Below you will find 17 crystals that contain oxygen, together with their band gaps. These numbers were calculated using VASP and optB88-vdW. Note for beginners: the structures were not relaxed with the same method. That step was done beforehand with PBEsol. Unlike the other columns, the mean atomic mass is simply worked out from the formula of each crystal.

| crystal | structure | mean atomic mass (u) | band gap (eV) |
|---|---|---|---|
| Lu2CuO4 | I4/mmm | 68 | 0.0 |
| BaSn2PbO6 | P4/mmm | 68 | 1.2 |
| Sr2ZrHfO6 | Pmna | 54 | 3.8 |
| Sr2ZrHfO6 | Fm-3m | 54 | 3.6 |
| WMoO5 | Amm2 | 51 | 0.0 |
| YSb5O12 | R-3m | 49 | 3.2 |
| BaSrZrTiO6 | F-43m | 46 | 2.4 |
| K2TaNbO6 | Pm | 45 | 2.0 |
| ZrHfSiO6 | P2 | 44 | 4.5 |
| Sr2TiNbO6 | I4/m | 41 | 0.0 |
| VSbO4 | I-4m2 | 39 | 0.0 |
| SrAl2SnO6 | P4/mmm | 36 | 0.0 |
| Sc2CuO4 | I4/mmm | 31 | 0.0 |
| ZnSiO3 | Ibam | 28 | 3.4 |
| Ti3SiO8 | C2/m | 25 | 1.5 |
| MgO | rock salt | 20 | 4.9 |
| SiO2 | C2/c | 20 | 5.7 |

Among the crystals in the table, 3 contain hafnium. Their mean band gap is 4.0 eV, whereas the mean for the others is 1.7 eV. Knowing the mean atomic mass of a crystal in this table tells us little about its band gap. Whether every one of these crystals can be made is not something these calculations reveal, and some exist only on paper.